The table lists band gap on the k-point mesh and maximum atomic spin moment for 17 crystals of three elements, calculated with PBE+U in VASP. Zero stands for any gap under 0.1 eV.

| crystal | structure | gap on the k-point mesh (eV) | max. spin moment of an atom (μB) |
|---|---|---|---|
| MnPd3O4 | Pm-3n | 0.00 | 4.65 |
| Ni4Sb2O9 | P2_1 | 0.00 | 1.99 |
| Ca4GdAu2 | P-1 | 0.00 | 7.12 |
| V4Co2O13 | C2/m | 0.00 | 2.67 |
| Ni2Sn2O7 | Fd-3m | 0.00 | 1.52 |
| EuIn6Ni3 | Pmmn | 0.00 | 6.73 |
| Gd2Lu3Si3 | P6_3/mcm | 0.00 | 6.99 |
| Mn3Cr3O8 | P-1 | 0.89 | 4.56 |
| Cr3Sn2O9 | Cc | 1.04 | 2.94 |
| V3Pb2O9 | Cc | 1.76 | 1.03 |
| CrInF5 | Cmcm | 2.08 | 3.78 |
| Cr2BeO4 | Pnma | 2.79 | 3.00 |
| NaV2F7 | Cmmm | 2.81 | 1.90 |
| KCr2F7 | Cmmm | 2.88 | 2.90 |
| BaGdCl5 | C2/c | 3.93 | 6.85 |
| KMnF3 | Imma | 4.05 | 4.66 |
| Sr2Ni3F10 | C2/m | 5.52 | 1.83 |

In this set, maximum atomic spin moment does not follow band gap on the k-point mesh in any clear way. Maximum atomic spin moment averages 6.99 μB over the 3 crystals that contain gadolinium and 3.15 μB over the remaining ones. The largest maximum atomic spin moment belongs to Ca4GdAu2 (7.12 μB), the smallest maximum atomic spin moment to V3Pb2O9 (1.03 μB).